Calculated with r2SCAN+rVV10 in VASP 6.6.1, the band gaps of 8 crystals of space group R3m are collected in the table below. Before these calculations, all structures had been relaxed with PBE+D3(BJ). Unlike the other columns, the mean atomic mass follows directly from the formula.

| crystal | band gap (eV) | mean atomic mass (u) |
|---|---|---|
| ScAuTeS | 0.00 | 100.4 |
| SnPbP2 | 0.59 | 97.0 |
| ReMoS4 | 0.00 | 68.4 |
| Hg2AsI | 0.00 | 150.8 |
| NiICl | 0.78 | 73.7 |
| ScBi2SbTe6 | 0.62 | 135.0 |
| Ni2TeS | 0.00 | 69.3 |
| SiPbP2 | 0.32 | 74.3 |

In this table, the band gap and the mean atomic mass show no clear relation. For the rest of the table the mean band gap is 0.46 eV, compared with 0.00 eV for the 3 crystals that contain sulfur.